**Crystals of the Cu3Au type, calculated lattice parameter a and density**

The table lists lattice parameter a and density for 8 crystals of the Cu3Au type, calculated with MACE-MPA-0 in MACE. Mean atomic masses are fixed by the formulas and need no calculation.

```
crystal  mean atomic mass (u)  a (Å)  density (g/cm³)
AlCo3                    50.9  3.566              7.5
AgSb3                   118.3  4.667              7.7
GaFe3                    59.3  3.660              8.0
Fe3Ni                    56.6  3.592              8.1
Cu3As                    66.4  3.760              8.3
AlIr3                   150.9  3.866             17.3
CoPt3                   161.0  3.888             18.2
PdIr3                   170.8  3.872             19.5
```

The largest lattice parameter a belongs to AgSb3 (4.667 Å), the smallest to AlCo3 (3.566 Å). By and large, the crystals with the higher mean atomic mass are also those with the larger lattice parameter a. Compare PdIr3 with AgSb3. With 170.8 u, PdIr3 has the higher mean atomic mass (against 118.3 u), yet its lattice parameter a of 3.872 Å is smaller than the 4.667 Å of AgSb3.